This table collects 7 point defects in crystals that contain selenium. Their change in volume per atom and distance to the site's neighbours were calculated with SevenNet 0.13.0 at the SevenNet-l3i5+D3(BJ) level.

| crystal | crystal structure | defect | change in volume (%) | mean distance to neighbours (Å) |
|---|---|---|---|---|
| SnSeS | P3m1 | As-doped, cell of 27 atoms | -0.88 | 2.71 |
| Mo2TeSe3 | Pmn2_1 | V-doped, cell of 24 atoms | -0.37 | 2.57 |
| PtSnSeS3 | Pm | Ga-doped, cell of 24 atoms | -2.93 | 2.48 |
| Zn2SeS | R3m | As-doped, cell of 28 atoms | -0.19 | 2.36 |
| InSe | P-6m2 | 25% Y | 3.06 | 2.86 |
| SnSe2 | CdI2 type | Al-doped, cell of 27 atoms | -2.18 | 2.59 |
| Cu2HgSiSe4 | I-4 | Ga-doped, cell of 32 atoms | 0.52 | 2.43 |

The change in volume per atom does not follow the distance to the site's neighbours in any obvious pattern within this set. Among the crystals in the table, InSe with 25% Y has the largest change in volume per atom at 3.06 %, and Ga-doped PtSnSeS3 has the smallest at -2.93 %. If you split the table, the 3 crystals that contain tin come to a mean change in volume per atom of -2.00 %, compared with 0.76 % for the rest.